## Net spin moment per atom, work function and density of states near the Fermi level of films with (110) faces

For 11 films with (110) faces, the net spin moment per atom, work function and density of states near the Fermi level were calculated with PBEsol, using the unnamed plane-wave code. The results are given in the following table.

| crystal | crystal structure | film | net moment per atom (μB) | work function (eV) | DOS within 0.2 eV of the Fermi level (states/eV per atom) |
|---|---|---|---|---|---|
| CoNiPd2(110) | Pmm2 | 4.3 Å | 0.82 | 5.1 | 1.254 |
| Al6Co4Ni5Ru5(110) | – | 10 Å, Co at the surface | 0.47 | 5.1 | 0.932 |
| Fe2NiRu(110) | P4/mmm | 6.3 Å | 1.37 | 5.1 | 1.537 |
| MnCoNiPt(110) | Pmm2 | 6.4 Å | 1.63 | 5.0 | 1.138 |
| Fe2Co3Ni(110) | Pmm2 | 4.0 Å | 1.87 | 5.0 | 1.080 |
| FeCo(110) | CsCl type | 4.0 Å | 2.24 | 4.9 | 0.778 |
| Fe3Co5Ag2(110) | – | 10 Å, Ag at the surface | 1.62 | 4.9 | 0.807 |
| Mn5Al3Co10Sn2(110) | – | 10 Å, Sn at the surface | 0.99 | 4.6 | 0.853 |
| Mn2NiPd(110) | P4/mmm | 8.1 Å | 2.18 | 4.6 | 0.569 |
| Al5Fe3(110) | P4/mmm | 8.3 Å | 0.31 | 4.6 | 0.708 |
| MnCoSb4(110) | P2/m | 8.6 Å | 0.41 | 4.6 | 0.618 |

The work function and the density of states near the Fermi level tended to rise together: where the work function was larger, the density of states near the Fermi level was usually higher as well. This did not hold for Al6Co4Ni5Ru5(110) and MnCoNiPt(110). The work function of Al6Co4Ni5Ru5(110), 5.1 eV, exceeded that of MnCoNiPt(110), 5.0 eV, but the density of states near the Fermi level of Al6Co4Ni5Ru5(110) was lower, at 0.932 states/eV per atom against 1.138 states/eV per atom.

The density of states near the Fermi level ranged from 0.569 states/eV per atom for Mn2NiPd(110) to 1.537 states/eV per atom for Fe2NiRu(110). A mean density of states near the Fermi level of 1.085 states/eV per atom was found for the 6 crystals that contain nickel, and one of 0.753 states/eV per atom for the rest.